7 crystals that contain vanadium with their net spin moment per atom, mean nearest-neighbour distance and density, calculated with PBE+D3(BJ) in GPAW.

```
crystal           net moment per atom (μB)  mean nearest-neighbour distance (Å)  density (g/cm³)
Ti3VSe3S5 (P3m1)                      0.07                               2.4382            4.327
VW3Se3S5 (P3m1)                       0.07                               2.4239            7.650
VW3SeS7 (P3m1)                        0.07                               2.4013            7.163
VMoTeS3 (P3m1)                        0.11                               2.4310            5.615
HfTiVTe6 (P3m1)                       0.13                               2.7679            7.516
VWSe4 (P-6m2)                         0.15                               2.5075            7.796
TaV2MoS8 (P-6m2)                      0.16                               2.3934            5.056
```

No clear link between net spin moment per atom and density appears here. For the 4 crystals that contain selenium, the mean net spin moment per atom is 0.09 μB, compared with 0.13 μB for the rest.